On the volume per atom and density of crystals of space group Pmm2 that contain arsenic

Below are volume per atom and density of 16 crystals of space group Pmm2 that contain arsenic, all computed with MACE-MPA-0 using MACE.

| crystal | volume per atom (Å³) | density (g/cm³) |
|---|---|---|
| AlGa3Bi3As | 30.37 | 6.411 |
| In4As3P | 28.85 | 5.144 |
| GaIn5As6 | 28.73 | 5.266 |
| Ga3InSbAs2P | 25.81 | 5.039 |
| GaTlAsP | 25.65 | 6.149 |
| ZnSnAsP | 24.77 | 4.860 |
| Al3SbAsP | 24.16 | 3.535 |
| Ga3InAs2P2 | 23.66 | 4.701 |
| Al5GaAs6 | 23.43 | 3.863 |
| Al3InAs2P2 | 23.30 | 3.630 |
| In4SbAsN2 | 22.96 | 6.184 |
| Ga4As3P | 22.89 | 4.847 |
| Al4As3P | 22.66 | 3.331 |
| Ga4AsP3 | 21.52 | 4.308 |
| Ga2In2AsN3 | 16.28 | 6.195 |
| CoPtAsP | 15.08 | 9.909 |

Of all entries, CoPtAsP has the highest density, at 9.909 g/cm³, and Al4As3P the lowest, at 3.331 g/cm³. Sorting by the volume per atom gives no clear trend in the density. The density follows from the mean atomic mass in u divided by the volume per atom in Å³, times 1.6605 for g/cm³. Similar volume per atom, different density: In4SbAsN2 has 22.96 Å³ and 6.184 g/cm³, Al4As3P has 22.66 Å³ and 3.331 g/cm³. Mean density: 4.154 g/cm³ for the 5 crystals that contain aluminium, 5.691 g/cm³ for the others.